### Results for films that contain titanium: minimum direct gap, surface energy, mean nearest-neighbour distance and electron affinity

The table below lists the minimum direct gap, surface energy, mean nearest-neighbour distance and electron affinity of 9 films that contain titanium. All values were calculated with PBE in CP2K 2026.2.

```
crystal          crystal structure    film  minimum direct gap (eV)  surface energy (J/m²)  mean nearest-neighbour distance (Å)  electron affinity (eV)
HfTiO4(010)                 P2_1/m   5.5 Å                      3.7                    0.9                                1.866                   3.887
TiWO4(001)                    P2/c   9.8 Å                      0.6                    0.7                                1.899                   4.723
TiO2(100)                     C2/m  11.6 Å                      2.0                    1.3                                1.858                   4.450
CaTi2O5(010)                  Pmmn  17.6 Å                      3.1                    0.6                                1.892                   4.029
TiSiO4(010)                 Pmn2_1   9.0 Å                      3.0                    0.6                                1.803                   4.808
TiGeO4(010)                   Cmmm   6.4 Å                      1.7                    0.6                                1.862                   6.301
SrTiO3(100)                 I4/mcm  11.0 Å                      2.5                    0.9                                2.005                   3.803
CaTiTeO2(11-20)               P3m1   3.7 Å                      1.7                    0.3                                2.079                   2.841
LaTi2TaO8(100)               I-4m2  10.6 Å                      2.8                    0.2                                1.873                   3.936
```

At 6.301 eV, the electron affinity of TiGeO4(010) is the largest in this set, while CaTiTeO2(11-20) has the smallest electron affinity, 2.841 eV. In this table, a larger mean nearest-neighbour distance mostly goes along with a smaller electron affinity.

One exception is TiWO4(001) compared with HfTiO4(010): its mean nearest-neighbour distance is larger, 1.899 Å against 1.866 Å, but its electron affinity of 4.723 eV is larger than the 3.887 eV of HfTiO4(010). Compare HfTiO4(010) and TiGeO4(010): the mean nearest-neighbour distance is nearly equal (1.866 Å and 1.862 Å), yet the electron affinity differs clearly (3.887 eV and 6.301 eV).